# Minimum direct gap and effective hole mass of crystals that contain oxygen

All minimum direct gap and effective hole mass values in the following table come from r2SCAN+rVV10 calculations in the unnamed plane-wave code. The table covers 8 crystals that contain oxygen. The crystal structures come from an earlier relaxation with PBEsol.

| crystal | structure | minimum direct gap (eV) | hole mass (mₑ) |
|---|---|---|---|
| Zr2TiSn3O9 | Amm2 | 2.570 | 0.531 |
| Zr2TiPb3O9 | Amm2 | 3.258 | 0.557 |
| Zr2TiGe3O9 | Amm2 | 2.989 | 0.761 |
| KLaTaBiO6 | P4mm | 2.034 | 0.842 |
| Zr2Hf2TiO10 | R-3m | 2.476 | 0.881 |
| BaSc2HfO6 | P4/mmm | 2.009 | 1.055 |
| La2ScInO6 | P2_1/c | 4.842 | 1.165 |
| ZrTi3O8 | Pmm2 | 3.399 | 1.483 |

The minimum direct gap ranges from 2.009 eV for BaSc2HfO6 up to 4.842 eV for La2ScInO6. Minimum direct gap does not follow effective hole mass here in any way I can make out. Moving one element down its group gives Zr2TiGe3O9 2.989 eV, Zr2TiSn3O9 2.570 eV, Zr2TiPb3O9 3.258 eV. The minimum direct gap follows no steady trend here.

Keep in mind that these calculations say nothing about whether each crystal can actually be made. Some are known only on paper.